Debye temperature, density of states near the Fermi level and longitudinal speed of sound of crystals of space group P3m1

The Debye temperature, density of states near the Fermi level and longitudinal speed of sound shown for these 8 crystals of space group P3m1 come from PBE calculations run in VASP 6.6.1.

```
crystal,elastic Debye temperature (K),DOS within 0.2 eV of the Fermi level (states/eV per atom),longitudinal speed of sound (km/s)
InCuAgPd,223.34,0.34,3.8
In2BAs3,247.07,0.07,4.1
Al3SbPN,321.90,0.29,5.4
Nb2CO,365.83,0.29,6.2
HfWC,390.29,0.33,5.2
TaNbN,446.58,0.40,5.9
TaVC,481.64,0.38,6.1
Al3NiCu,562.08,0.20,7.0
```

At 0.40 states/eV per atom, the density of states near the Fermi level of TaNbN is the highest in the table. That of In2BAs3, at 0.07 states/eV per atom, is the lowest. In this table, the density of states near the Fermi level and the Debye temperature show no clear relation.